## Calculated band gap, mean nearest-neighbour distance and electron affinity for films with (11-20) faces

The table below lists the band gap, mean nearest-neighbour distance and electron affinity of 7 films with (11-20) faces, all calculated with PBEsol in the unnamed code.

```
crystal	crystal structure	film	band gap (eV)	mean nearest-neighbour distance (Å)	electron affinity (eV)
La2O3(11-20)	P-3m1	9.8 Å	2.74	2.321	1.172
AlBN2(11-20)	R3m	8.5 Å	2.41	1.594	2.645
Mg2TeS(11-20)	P3m1	10.7 Å	2.37	2.529	3.294
ZnSe(11-20)	wurtzite	8.0 Å	2.16	2.386	3.686
Mg2CdHgTe4(11-20)	P3m1	9.2 Å	1.66	2.749	3.822
ZnCd2HgO4(11-20)	P3m1	5.2 Å	1.01	1.999	4.691
GeSn3C2(11-20)	P3m1	3.8 Å	0.63	2.166	4.195
```

Moving to entries with a larger electron affinity, one usually finds that the band gap is smaller. This does not hold for ZnCd2HgO4(11-20) compared with GeSn3C2(11-20). With a larger electron affinity, 4.691 eV versus 4.195 eV, ZnCd2HgO4(11-20) nonetheless has a larger band gap, 1.01 eV versus 0.63 eV. With 4.691 eV, ZnCd2HgO4(11-20) shows the largest electron affinity in the table, while the smallest electron affinity, 1.172 eV, belongs to La2O3(11-20).